The table lists density of states near the Fermi level, surface energy and work function for 6 films with (10-10) faces that contain yttrium, calculated with r2SCAN in the unnamed plane-wave code.

```
crystal	crystal structure	film	DOS within 0.2 eV of the Fermi level (states/eV per atom)	surface energy (J/m²)	work function (eV)
YGaPt2(10-10)	P6_3/mmc	11.3 Å	0.464	1.84	3.67
YTaC2(10-10)	R-3m	3.8 Å	0.669	2.86	3.40
Y2CO(10-10)	R-3m	6.0 Å	0.402	2.21	3.46
YZrN2(10-10)	R-3m	9.5 Å	0.350	2.63	3.71
YMgAg(10-10)	P-62m	13.1 Å	0.875	1.23	3.20
Y(10-10)	hcp	15.6 Å	1.782	1.03	3.38
```

As a rule, the density of states near the Fermi level is lower in crystals whose work function is larger. YGaPt2(10-10) and Y2CO(10-10) break the pattern. Work function: 3.67 eV for YGaPt2(10-10), 3.46 eV for Y2CO(10-10). Density of states near the Fermi level: 0.464 states/eV per atom for YGaPt2(10-10), 0.402 states/eV per atom for Y2CO(10-10), so the density of states near the Fermi level of YGaPt2(10-10) is higher. At the top of the work function range is YZrN2(10-10) with 3.71 eV. At the bottom is YMgAg(10-10) with 3.20 eV. The work function of YTaC2(10-10) and Y(10-10) is almost equal, 3.40 eV and 3.38 eV. Their density of states near the Fermi level differs clearly: 0.669 states/eV per atom against 1.782 states/eV per atom.